Calculated density, mean nearest-neighbour distance and formation energy of crystals that contain cobalt

Listed below are the density, mean nearest-neighbour distance and formation energy of 15 crystals that contain cobalt, as calculated with MACE-MPA-0 using MACE 0.3.16. The mean atomic mass is given for reference and is derived from the chemical formula alone.

```
crystal        structure  density (g/cm³)  mean nearest-neighbour distance (Å)  mean atomic mass (u)  formation energy (eV/atom)
Fe2Co2Au3Pt         P4mm           14.234                                 2.59                126.94                       0.052
TaCo2        cubic Laves           12.975                                 2.52                 99.61                      -0.221
MnCo4W3P4             Pm           11.371                                 2.26                 80.51                      -0.509
HfCo3C2           P6/mmm           11.097                                 2.12                 63.22                      -0.165
CoNiPd2               Cm           10.265                                 2.56                 82.62                       0.044
Al2Tl2CoAu          R-3m            9.263                                 2.59                119.77                      -0.030
Co2Cu3              R-3m            8.910                                 2.51                 61.70                       0.116
Fe2CoPd             P3m1            8.895                                 2.55                 69.26                       0.099
MnInCo2          Heusler            8.745                                 2.61                 71.91                       0.054
Co3NiTe4            P2/m            8.600                                 2.63                 93.24                      -0.107
Co2PdIrSi4            Pm            8.345                                 2.32                 66.11                      -0.575
CoAs                Pnma            8.241                                 2.31                 66.93                      -0.297
Mn2AlInCo4          R-3m            8.015                                 2.44                 60.93                      -0.155
CoIr2Si6           P-3m1            7.629                                 2.38                 67.99                      -0.479
CoSi           NiAs type            5.934                                 2.30                 43.51                      -0.354
```

Where the mean atomic mass is higher, the density is mostly higher too. One deviation from the trend is found when Co3NiTe4 is compared with HfCo3C2: with a higher mean atomic mass (93.24 u against 63.22 u), Co3NiTe4 nevertheless has a density that is lower (8.600 g/cm³ against 11.097 g/cm³). The greater mean atomic mass of Co3NiTe4 is outweighed by the larger volume per atom, 18.004 Å³ compared with 9.460 Å³ for HfCo3C2, so that Co3NiTe4 is the less dense of the two. Averaged over the 3 crystals that contain silicon, the density is 7.303 g/cm³. For the other crystals, the average is 10.051 g/cm³.